Computed maximum atomic spin moment, maximum gap near the Fermi level and distance to the site's neighbours across point defects in crystals that contain sulfur

Calculations with r2SCAN in the unnamed plane-wave code give the maximum atomic spin moment, maximum gap near the Fermi level and distance to the site's neighbours of 8 point defects in crystals that contain sulfur, collected in the table below.

\begin{tabular}{lrrrrr}
\hline
crystal & crystal structure & defect & max. spin moment of an atom (μB) & max. gap near the Fermi level (eV) & mean distance to neighbours (Å) \\
\hline
BaS & rock salt & 6.25\% N & 0.93 & 1.51 & 3.066 \\
Bi4Te3S3 & – & As-doped, sheet, cell of 20 atoms & 0.24 & 0.94 & 2.821 \\
MgS & rock salt & Sb-doped, cell of 54 atoms & 0.26 & 2.06 & 2.771 \\
YS2 & C2/m & Zr-doped, cell of 24 atoms & 0.47 & 1.66 & 2.703 \\
SiS2 & I-42d & Sb-doped, cell of 24 atoms & 0.13 & 1.22 & 2.501 \\
SnS2 & Fd-3m & Mo-doped, cell of 48 atoms & 1.45 & 0.46 & 2.470 \\
CsCrS2 & R-3m & P-doped, cell of 28 atoms & 2.88 & 0.75 & 2.402 \\
ZnS & wurtzite & 25\% Cr & 3.52 & 0.23 & 2.390 \\
\hline
\end{tabular}

BaS with 6.25% N tops the list for distance to the site's neighbours with 3.066 Å, while ZnS with 25% Cr comes last with 2.390 Å. As a rule, distance to the site's neighbours and maximum gap near the Fermi level rise together in this table. BaS with 6.25% N and Sb-doped MgS go against this tendency. BaS with 6.25% N has the larger distance to the site's neighbours (3.066 Å against 2.771 Å), yet its maximum gap near the Fermi level is smaller than that of Sb-doped MgS: 1.51 eV compared with 2.06 eV. The comparison of As-doped Bi4Te3S3 with Zr-doped YS2 runs against the trend as well. Although As-doped Bi4Te3S3 has the larger distance to the site's neighbours (2.821 Å versus 2.703 Å), the maximum gap near the Fermi level of As-doped Bi4Te3S3, at 0.94 eV, is smaller than the 1.66 eV found for Zr-doped YS2.